Density of states near the Fermi level, defect formation energy and maximum shift of a host atom of point defects in crystals that contain niobium

Each of the 18 point defects in crystals that contain niobium in this table has its density of states near the Fermi level, defect formation energy and maximum shift of a host atom from a PBEsol calculation run in VASP.

```
crystal     crystal structure                                                     defect  DOS within 0.4 eV of the Fermi level (states/eV per atom)  defect formation energy (eV)  max. shift of a host atom (Å)
Ba2TiNbO6              P4/mmm                           O interstitial, cell of 31 atoms                                                       0.13                          -0.2                           2.13
Ti3NbAl2C2               P3m1          Nb-on-Ti antisite (site 3 of 3), cell of 32 atoms                                                       0.36                           0.1                           0.03
Ta3NbC4                  Pmmm                  C vacancy (site 2 of 3), cell of 31 atoms                                                       0.34                           0.5                           0.08
Ta2NbC3                I4/mmm        C vacancy (next to 1 Nb and 5 Ta), cell of 29 atoms                                                       0.37                           0.6                           0.09
Ti2NbCN2                 P3m1                                C vacancy, cell of 23 atoms                                                       0.42                           1.0                           0.07
Ti2TaNbB8                Pmmm                  B vacancy (site 1 of 2), cell of 23 atoms                                                       0.17                           1.5                           0.04
Nb2CS                P6_3/mmc                          C-on-S antisite, cell of 32 atoms                                                       0.41                           2.0                           0.18
TiTaNbC3                   Pm                           O interstitial, cell of 25 atoms                                                       0.31                           2.1                           0.26
NbPbO3       cubic perovskite                               Nb vacancy, cell of 39 atoms                                                       0.26                           2.2                           0.34
Nb2PC                P6_3/mmc                                P vacancy, cell of 31 atoms                                                       0.37                           2.6                           0.04
HfTi2Nb2N5               C2/m  N vacancy (next to 2 Hf, 1 Nb and 3 Ti), cell of 29 atoms                                                       0.42                           3.0                           0.12
Ta2Nb3N5                P-6m2                               Ta vacancy, cell of 39 atoms                                                       0.23                           3.9                           0.15
TaNb2N3                 P-62m                                N vacancy, cell of 35 atoms                                                       0.20                           4.9                           0.02
NbSi2                  P6_222                        Si-on-Nb antisite, cell of 27 atoms                                                       0.33                           5.2                           0.29
NbSi2C3                  P3m1                 Si vacancy (site 2 of 2), cell of 23 atoms                                                       0.27                           5.3                           0.21
NbMoC2                   Pmm2                               Mo vacancy, cell of 31 atoms                                                       0.50                           5.3                           0.19
TiTaNbN3                  P-6                               Ti vacancy, cell of 35 atoms                                                       0.30                           6.5                           0.13
TiTa2NbC4                 R3m                               Ti vacancy, cell of 31 atoms                                                       0.30                           6.8                           0.07
```

There is no obvious trend linking maximum shift of a host atom to density of states near the Fermi level among these crystals. At the top stands the O interstitial in Ba2TiNbO6, whose maximum shift of a host atom of 2.13 Å is the largest in the table. At the other end lies the N vacancy in TaNb2N3, at 0.02 Å. The defect energies are for neutral defects, with atoms exchanged with the pure elements.